**Results for crystals of space group C2/m: density and volume per atom**

Calculations with LDA in CP2K 2026.2 yield the density and volume per atom for 9 crystals of space group C2/m. These values make up the table. The mean atomic mass is not a result of the calculations. It follows directly from the formula.

| crystal | density (g/cm³) | volume per atom (Å³) | mean atomic mass (u) |
|---|---|---|---|
| Mg3SiGe2N6 | 5.1 | 8.93 | 27.53 |
| YSc2AlN4 | 4.9 | 11.09 | 32.73 |
| Al3Cu | 4.2 | 14.25 | 36.12 |
| TiSiGe | 5.7 | 14.46 | 49.53 |
| ZnSe3N | 5.6 | 18.85 | 63.26 |
| CdSe3N | 5.8 | 20.83 | 72.67 |
| HgSe3N | 7.3 | 20.45 | 90.30 |
| Y2GeI2 | 5.5 | 30.31 | 100.85 |
| MnSbTe3 | 6.6 | 28.15 | 111.90 |

The density ranges from 4.2 g/cm³ for Al3Cu to 7.3 g/cm³ for HgSe3N. As a rule, a higher mean atomic mass goes with a higher density, though the rule need not hold for every pair.

Al3Cu and Mg3SiGe2N6 form an exception. The mean atomic mass of Al3Cu (36.12 u) is higher than that of Mg3SiGe2N6 (27.53 u). Even so, the density of Al3Cu (4.2 g/cm³) is lower than that of Mg3SiGe2N6 (5.1 g/cm³). Of the two crystals, Al3Cu has the heavier atoms. It is nonetheless the less dense one. The reason is the volume per atom, which is 14.25 Å³ for Al3Cu and 8.93 Å³ for Mg3SiGe2N6. The extra room more than offsets the extra mass. Of the crystals in the table, 3 contain selenium. Their density averages 6.2 g/cm³, against 5.3 g/cm³ for the others.